## Calculated formation energy, density and mean nearest-neighbour distance across crystals of space group Cm

We compute the formation energy, density and mean nearest-neighbour distance of 11 crystals of space group Cm with SevenNet-0, using SevenNet 0.13.0, and collect the results in the table. Unlike the other columns, the mean atomic mass depends only on the formula.

```
crystal      mean atomic mass (u)  formation energy (eV/atom)  density (g/cm³)  mean nearest-neighbour distance (Å)
Cd2Pb3Te4Se                143.58                       -0.41            7.508                               3.0137
AlIn4AsP4                   68.51                       -0.29            4.429                               2.5073
Si2Ge2Sn                    64.03                        0.05            4.367                               2.4477
Mg4TeSe3                    57.72                       -1.15            3.344                               2.6259
MgGe2PbN4                   54.10                       -0.07            6.237                               1.9477
YSc2In2N5                   47.85                       -1.01            6.210                               2.2864
Al2In3BN6                   41.11                       -0.38            5.524                               1.8672
Zn2CuO3                     40.38                       -1.10            5.501                               1.9839
Al3GaAsP3                   39.81                       -0.56            3.072                               2.3898
Ga3AlN4                     36.52                       -0.75            5.301                               1.9345
Mg5CdO6                     27.49                       -2.37            3.748                               2.0525
```

Cd2Pb3Te4Se shows the largest mean nearest-neighbour distance in the table (3.0137 Å), while Al2In3BN6 shows the smallest (1.8672 Å). Where the mean atomic mass is higher, the mean nearest-neighbour distance is usually larger too. One exception involves MgGe2PbN4 and Al3GaAsP3. The mean atomic mass of MgGe2PbN4 is higher (54.10 u against 39.81 u), but its mean nearest-neighbour distance is smaller (1.9477 Å against 2.3898 Å).